Computed values: formation energy and lattice parameter b of crystals of space group Ama2 that contain fluorine

VASP was used with PBE+U to calculate the formation energy and lattice parameter b of 6 crystals of space group Ama2 that contain fluorine. The table gives the results.

```
crystal   formation energy (eV/atom)  b (Å)
VMnO2F2                        -2.67   6.99
VCoO2F2                        -2.39   6.79
V3FeO4F4                       -2.65   6.69
V3MnO4F4                       -2.75   6.68
V3CrO4F4                       -2.80   6.68
V3NiO4F4                       -2.60   6.64
```

Knowing the formation energy of a crystal in this table says little about its lattice parameter b. The formation energy ranges from -2.80 eV/atom for V3CrO4F4 to -2.39 eV/atom for VCoO2F2. Calculations of this kind do not show whether all these crystals can be made. Some exist only on paper.